This file holds substitution energy and distance to the site's neighbours for 7 point defects in crystals that contain sulfur. The values come from SevenNet-l3i5+D3(BJ) calculations run in SevenNet.

| crystal | crystal structure | defect | substitution energy (eV) | mean distance to neighbours (Å) |
|---|---|---|---|---|
| Ga2In2Se3S | P3m1 | Cd-doped, cell of 32 atoms | 0.589 | 2.676 |
| Zn4Be2Se3S3 | Cm | Cl-doped, cell of 36 atoms | 0.133 | 2.496 |
| In2SeS | – | As-doped, sheet, cell of 32 atoms | 1.349 | 2.648 |
| Al4TeSeS2 | P3m1 | Cl-doped, cell of 32 atoms | 0.139 | 2.504 |
| SbSI | Pnma | Ge-doped, cell of 24 atoms | 0.330 | 2.511 |
| VCu3S4 | I-42m | Mo-doped, cell of 32 atoms | 0.783 | 2.225 |
| GaCo3SnS2 | R-3m | Pb-doped, cell of 28 atoms | 0.262 | 2.817 |

Knowing the distance to the site's neighbours of a crystal here does not help predict its substitution energy. The highest substitution energy belongs to As-doped In2SeS (1.349 eV). The lowest substitution energy belongs to Cl-doped Zn4Be2Se3S3 (0.133 eV).

The defects are neutral. Their energies are for atoms exchanged with the pure elements.